For 10 crystals of the CsCl type we compute the densities of states near the Fermi level with AM05 in Elk. The table gives the values. A relaxation with PBE precedes these calculations and fixes the structures. The formula fixes the mean atomic mass, so this column is not a calculated result.

```
crystal,DOS within 0.2 eV of the Fermi level (states/eV per atom),mean atomic mass (u)
ZnAu,0.2,131.18
LaZn,1.1,102.14
AlRh,0.3,64.95
LaHg,1.5,169.75
AlPt,0.3,111.03
AlCo,0.5,42.96
HfRu,0.2,139.78
IrRu,2.3,146.64
TiRu,0.3,74.47
AlNi,0.4,42.84
```

In this table the density of states near the Fermi level and the mean atomic mass show no clear relation.